For 10 crystals that contain tungsten, the mean nearest-neighbour distance, formation energy and density were calculated with rSCAN in GPAW, and the results are collected in the table.

| crystal | structure | mean nearest-neighbour distance (Å) | formation energy (eV/atom) | density (g/cm³) |
|---|---|---|---|---|
| VW2N3 | P-6m2 | 2.136 | −0.62 | 13.2 |
| WP | WC type | 2.457 | −0.46 | 12.3 |
| WSi2 | I4/mmm | 2.592 | −0.29 | 9.9 |
| TiAlWMo | P4mm | 2.716 | −0.22 | 9.4 |
| WN | wurtzite | 1.989 | −0.16 | 14.1 |
| VWGe4 | Pmc2_1 | 2.568 | −0.03 | 9.5 |
| AlW | WC type | 2.757 | 0.00 | 11.4 |
| WN | zinc blende | 2.006 | 0.14 | 13.2 |
| WN | rock salt | 2.163 | 0.25 | 16.2 |
| Cu2W | P6/mmm | 2.461 | 0.41 | 13.4 |

The mean nearest-neighbour distance and the density broadly move in opposite directions: where the mean nearest-neighbour distance is larger, the density is mostly lower. AlW and VWGe4 go against this tendency. The mean nearest-neighbour distance of AlW is larger (2.757 Å against 2.568 Å), while its density is higher: 11.4 g/cm³ against 9.5 g/cm³. The largest mean nearest-neighbour distance in the table belongs to AlW (2.757 Å), the smallest to WN (wurtzite) (1.989 Å). For VW2N3 the mean nearest-neighbour distance is 2.136 Å and for WN (rock salt) it is 2.163 Å, almost the same. Their density, at 13.2 g/cm³ and 16.2 g/cm³, is clearly different.